This table gives calculated net spin moment per atom and formation energy for 12 crystals of space group P-3m1 that contain oxygen. The calculations used PBE and were run in Quantum ESPRESSO.

| crystal | net moment per atom (μB) | formation energy (eV/atom) |
|---|---|---|
| MnNi2O3 | 1.255 | -0.74 |
| ZnCu2SiO4 | 0.000 | -0.97 |
| Na2FeCoO4 | 0.619 | -1.31 |
| Li2CoNiO4 | 0.126 | -1.34 |
| GaInFe2O6 | 0.869 | -1.36 |
| Na2CrCoO4 | 0.375 | -1.57 |
| Ba3Mn4PbO12 | 0.600 | -2.05 |
| Ba3CaMn4O12 | 0.600 | -2.23 |
| BaSrMn2O6 | 0.600 | -2.25 |
| YScFe2O6 | 0.882 | -2.34 |
| YScMn2O6 | 0.800 | -2.61 |
| YScTi2O6 | 0.109 | -3.16 |

Within this set, the formation energy does not follow the net spin moment per atom in any recognizable way. With almost equal net spin moment per atom values of 0.869 μB and 0.882 μB, GaInFe2O6 and YScFe2O6 nevertheless show distinctly different formation energy values, -1.36 eV/atom and -2.34 eV/atom.